For 7 crystals of space group Pm, this entry gives lattice parameter c, minimum optical phonon frequency and lattice parameter b as obtained from PBEsol calculations in SIESTA 5.4.2.

| crystal | c (Å) | min. optical phonon at Γ (cm⁻¹) | b (Å) |
|---|---|---|---|
| Zn2PbBi | 5.655 | 52.92 | 4.1683 |
| Ga2In2Sb3As | 7.657 | 33.58 | 4.4155 |
| MgZn2CdS4 | 6.760 | 47.85 | 3.9188 |
| MgZn2CdTe4 | 7.620 | 23.38 | 4.4154 |
| Zn3HgS4 | 6.775 | 28.00 | 3.8813 |
| TaNbO5 | 6.778 | -136.00 | 3.8502 |
| Zr2CoCu | 5.199 | 119.17 | 4.0602 |

A higher minimum optical phonon frequency goes, on the whole, with a smaller lattice parameter c. Ga2In2Sb3As runs against this tendency: its minimum optical phonon frequency of 33.58 cm⁻¹ is higher than that of TaNbO5 (-136.00 cm⁻¹), yet its lattice parameter c, 7.657 Å, is larger than the 6.778 Å of TaNbO5. Zr2CoCu shows the highest minimum optical phonon frequency in the table (119.17 cm⁻¹), while TaNbO5 shows the lowest (-136.00 cm⁻¹). Where a phonon frequency in the table is negative, it should be read as imaginary. The structure in that case is not stable in this form. Calculations of this kind do not show whether all of these crystals can be made, and some exist only on paper.